# Results for crystals that contain niobium: Fermi velocity and density of states near the Fermi level

The following table gives 16 crystals that contain niobium together with their Fermi velocity and density of states near the Fermi level, as obtained from r2SCAN+rVV10 calculations run in VASP. Keep in mind that a different method, PBEsol, was used to relax the crystal structures before these calculations were done. The mean atomic mass in the table is not a calculated result. It follows directly from the chemical formula.

\begin{tabular}{lrrrr}
\hline
crystal & structure & mean Fermi velocity (×10⁵ m/s) & DOS within 0.2 eV of the Fermi level (states/eV per atom) & mean atomic mass (u) \\
\hline
NbN & wurtzite & 3.472 & 0.26 & 53.5 \\
NbAl2Ru & I-4m2 & 4.155 & 0.47 & 62.0 \\
NbRuGe2 & I-4m2 & 4.214 & 0.73 & 84.8 \\
TiNbN2 & R3m & 4.321 & 0.51 & 42.2 \\
TiNbMo2 & Imm2 & 4.485 & 0.80 & 83.2 \\
NbMoN2 & Pmm2 & 4.712 & 0.38 & 54.2 \\
TiNbSi2 & Pmm2 & 5.065 & 0.52 & 49.2 \\
Nb2VRe & P2/m & 5.168 & 0.74 & 105.7 \\
TaNbB2 & Amm2 & 6.200 & 0.21 & 73.9 \\
TiNbCN & R3m & 6.601 & 0.33 & 41.7 \\
Nb2CN & R-3m & 7.608 & 0.29 & 53.0 \\
TaNbC2 & R-3m & 7.876 & 0.32 & 74.5 \\
TiNbN2 & P4/mmm & 8.155 & 0.44 & 42.2 \\
ZrNbCN & P4/mmm & 8.212 & 0.35 & 52.5 \\
TaNbMo2 & Heusler & 8.319 & 0.56 & 116.4 \\
TaNbC2 & P4/mmm & 9.084 & 0.31 & 74.5 \\
\hline
\end{tabular}

The Fermi velocity and the density of states near the Fermi level seem to vary independently in this set of crystals, with no clear pattern linking them. Taking the mean Fermi velocity of the 5 crystals that contain carbon gives 7.876 ×10⁵ m/s, and the same mean for all the others gives 5.297 ×10⁵ m/s.